Below are 9 crystals that contain tantalum. For each, the table gives longitudinal speed of sound and Young's modulus, calculated with PET-OMAD-S in UPET.

| crystal | longitudinal speed of sound (km/s) | Young's modulus (GPa) |
|---|---|---|
| Ta3WMo2 (Amm2) | 4.5 | 179.57 |
| Ta6AlPt (Pm-3) | 4.4 | 226.70 |
| Ta4As3P (C2) | 5.1 | 243.26 |
| TaWN (P3m1) | 5.0 | 247.20 |
| ZrTaMoSi6 (P2) | 6.8 | 276.11 |
| Ta5NbC6 (P-3m1) | 6.1 | 391.25 |
| TaB (rock salt) | 5.9 | 417.38 |
| Hf3TaC4 (Pm-3m) | 6.0 | 420.15 |
| TaNbW2C2N2 (Pm) | 6.8 | 539.74 |

The highest Young's modulus belongs to TaNbW2C2N2 (539.74 GPa). The lowest Young's modulus belongs to Ta3WMo2 (179.57 GPa). In most cases, the Young's modulus is higher when the longitudinal speed of sound is higher. This is a tendency, not a law. Not every crystal fits. ZrTaMoSi6 has a higher longitudinal speed of sound than Hf3TaC4 (6.8 km/s against 6.0 km/s), but a lower Young's modulus (276.11 GPa against 420.15 GPa). Of the crystals listed, 3 contain carbon. On average their Young's modulus is 450.38 GPa, against 265.04 GPa for the rest.